This section treats 10 crystals that contain platinum. The table gives their formation energy, mean nearest-neighbour distance and density, each computed with PBEsol in VASP.

\begin{tabular}{lrrrr}
\hline
crystal & structure & formation energy (eV/atom) & mean nearest-neighbour distance (Å) & density (g/cm³) \\
\hline
Au4Pt & R-3m & 0.01 & 2.84 & 19.74 \\
ZnInCdPt & P4mm & -0.19 & 2.78 & 11.47 \\
AgAu5Pt6 & I4mm & 0.01 & 2.78 & 19.66 \\
NiAg2Au4Pt & P4/mmm & 0.04 & 2.74 & 16.45 \\
NiCuPtMo9 & P4mm & 0.06 & 2.71 & 11.27 \\
PtReTe2S2 & Imm2 & -0.26 & 2.46 & 8.40 \\
CoNi4Cu2Pt & P3m1 & 0.07 & 2.46 & 11.15 \\
LuNiPtSi2 & I4mm & -0.87 & 2.45 & 10.40 \\
NiPt3Si4 & Pm & -0.70 & 2.37 & 11.10 \\
PdPtTeO & Pmm2 & -0.18 & 2.25 & 9.97 \\
\hline
\end{tabular}

- Crystals with a larger mean nearest-neighbour distance mostly have a higher density as well.
- PtReTe2S2 and NiPt3Si4 depart from the trend. With a mean nearest-neighbour distance of 2.46 Å, PtReTe2S2 exceeds NiPt3Si4 (2.37 Å), yet the density of PtReTe2S2, 8.40 g/cm³, is lower than that of NiPt3Si4, 11.10 g/cm³.
- For the mean nearest-neighbour distance, Au4Pt marks the upper end of the table at 2.84 Å, and PdPtTeO marks the lower end at 2.25 Å.

Such calculations do not establish that all of these crystals can be made, and some of them have so far appeared only on paper.